**Crystals of space group Pmc2_1: effective hole mass and volume per atom**

Table entries give the effective hole mass and volume per atom for 11 crystals of space group Pmc2_1. These values come from PBE+D3(BJ) calculations carried out in VASP 6.6.1.

\begin{tabular}{lrr}
\hline
crystal & hole mass (mₑ) & volume per atom (Å³) \\
\hline
BiSbTe3 & 0.1 & 32.468 \\
Al2SbAs & 0.3 & 25.808 \\
Sb4Se3S3 & 0.6 & 24.651 \\
BiAsS2I2 & 0.6 & 28.351 \\
W2Se3S & 0.8 & 19.283 \\
W2TeS3 & 0.8 & 19.245 \\
W2TeSe3 & 1.0 & 21.040 \\
WMoTeSe3 & 1.0 & 20.987 \\
Mo2TeSe3 & 1.1 & 20.898 \\
MgZnSnO4 & 1.9 & 11.571 \\
SeO2 & 2.3 & 14.697 \\
\hline
\end{tabular}

The volume per atom ranges from 11.571 Å³ for MgZnSnO4 to 32.468 Å³ for BiSbTe3. The effective hole mass and the volume per atom tend to move in opposite directions. The tendency does not hold for W2TeSe3 and W2Se3S. Of the two, W2TeSe3 has the larger effective hole mass, at 1.0 mₑ compared with 0.8 mₑ. Its volume per atom, however, is larger: 21.040 Å³ compared with 19.283 Å³. These calculations say nothing about whether every crystal listed can be made. Some of the crystals exist only on paper.